**Transverse speed of sound, Poisson's ratio and elastic constant C13 of crystals that contain oxygen: calculated values**

We calculated the transverse speed of sound, Poisson's ratio and elastic constant C13 of 6 crystals that contain oxygen with MACE-MPA-0, using MACE 0.3.16, and collected the results in the table below.

```
crystal             transverse speed of sound (km/s)  Poisson's ratio  C13 (GPa)
CdCu2SnO4 (P-3m1)                               2.07            0.384      83.01
HfCdO3 (R32)                                    2.08            0.372      86.39
ZrHf2NbO8 (R3m)                                 3.35            0.337     226.61
SnO2 (I-42d)                                    1.60            0.316      18.62
LiLaSn2O6 (P4/mmm)                              3.50            0.294      96.36
Na3AsH6O7 (R3)                                  2.86            0.283      25.80
```

The data showed a general tendency for the elastic constant C13 to be higher where the transverse speed of sound was higher. The comparison of LiLaSn2O6 with ZrHf2NbO8 ran counter to this: a transverse speed of sound of 3.50 km/s against 3.35 km/s came with an elastic constant C13 of 96.36 GPa against 226.61 GPa, so the elastic constant C13 of LiLaSn2O6 was lower.